Electron affinity, minimum direct gap and ionisation energy across a set of films with (110) faces that contain sulfur

The table below gives the electron affinity, minimum direct gap and ionisation energy of 9 films with (110) faces that contain sulfur, calculated with LDA in GPAW. The crystal structures were relaxed beforehand with a different method, r2SCAN.

```json
[
  {"crystal": "HfSnS4(110)", "crystal structure": "Imma", "film": "7.8 Å", "electron affinity (eV)": 5.575, "minimum direct gap (eV)": 0.77, "ionisation energy (eV)": 6.3},
  {"crystal": "SnSeS(110)", "crystal structure": "Imma", "film": "10.6 Å", "electron affinity (eV)": 5.341, "minimum direct gap (eV)": 0.46, "ionisation energy (eV)": 5.8},
  {"crystal": "ZrSnS4(110)", "crystal structure": "Imma", "film": "5.1 Å", "electron affinity (eV)": 5.064, "minimum direct gap (eV)": 1.20, "ionisation energy (eV)": 6.2},
  {"crystal": "CuInS2(110)", "crystal structure": "I-42d", "film": "7.8 Å", "electron affinity (eV)": 4.694, "minimum direct gap (eV)": 0.68, "ionisation energy (eV)": 5.4},
  {"crystal": "AgGaS2(110)", "crystal structure": "I-42d", "film": "6.1 Å", "electron affinity (eV)": 4.312, "minimum direct gap (eV)": 1.96, "ionisation energy (eV)": 6.2},
  {"crystal": "ZnS(110)", "crystal structure": "zinc blende", "film": "7.7 Å", "electron affinity (eV)": 3.954, "minimum direct gap (eV)": 2.37, "ionisation energy (eV)": 6.3},
  {"crystal": "Pb2SeS(110)", "crystal structure": "P4/mmm", "film": "12.0 Å", "electron affinity (eV)": 3.673, "minimum direct gap (eV)": 1.06, "ionisation energy (eV)": 4.7},
  {"crystal": "PbS(110)", "crystal structure": "rock salt", "film": "8.3 Å", "electron affinity (eV)": 3.619, "minimum direct gap (eV)": 1.33, "ionisation energy (eV)": 4.8},
  {"crystal": "NaHS(110)", "crystal structure": "P2_1/m", "film": "8.7 Å", "electron affinity (eV)": 2.247, "minimum direct gap (eV)": 3.05, "ionisation energy (eV)": 5.2}
]
```

In most cases, going to a crystal with a larger electron affinity brings a smaller minimum direct gap. The tendency does not hold everywhere. Take AgGaS2(110) and Pb2SeS(110): AgGaS2(110) has the larger electron affinity, 4.312 eV against 3.673 eV, but its minimum direct gap of 1.96 eV is larger than the 1.06 eV of Pb2SeS(110). The same thing happens for ZnS(110) and PbS(110). Although ZnS(110) has the larger electron affinity of the two (3.954 eV compared with 3.619 eV), its minimum direct gap (2.37 eV) is larger than that of PbS(110) (1.33 eV). The largest electron affinity in the table belongs to HfSnS4(110), at 5.575 eV, and the smallest to NaHS(110), at 2.247 eV. Averaged over the 3 crystals that contain tin, the electron affinity is 5.327 eV, compared with 3.750 eV for the remaining ones.